Density and volume per atom of crystals of three elements

The values in the table are computed ones: the density and volume per atom of 8 crystals of three elements, from MACE-MPA-0 runs in MACE. The mean atomic mass is included for reference and is simply worked out from the formula of each crystal.

```
crystal,mean atomic mass (u),density (g/cm³),volume per atom (Å³)
NbZn2Fe (P4/mmm),69.9,7.9,14.7
Pb5Te4Se (I4/mmm),162.5,7.8,34.4
PbTiO3 (R3m),60.6,7.7,13.0
AlInO3 (P6_3/mmc),38.0,5.6,11.2
Zn3SeS2 (P3m1),56.5,4.4,21.4
SrGeS3 (R32),51.3,3.5,24.2
BAsO4 (I-4),25.0,3.4,12.3
LiMnF3 (Pccn),23.8,3.2,12.4
```

Crystals with a higher mean atomic mass tend to have a higher density as well, though this is not a strict rule. Compare Pb5Te4Se with NbZn2Fe. Although Pb5Te4Se has a higher mean atomic mass (162.5 u versus 69.9 u), its density is lower (7.8 g/cm³ versus 7.9 g/cm³). Sorted from the highest density to the lowest density, the list starts with NbZn2Fe at 7.9 g/cm³ and ends with LiMnF3 at 3.2 g/cm³.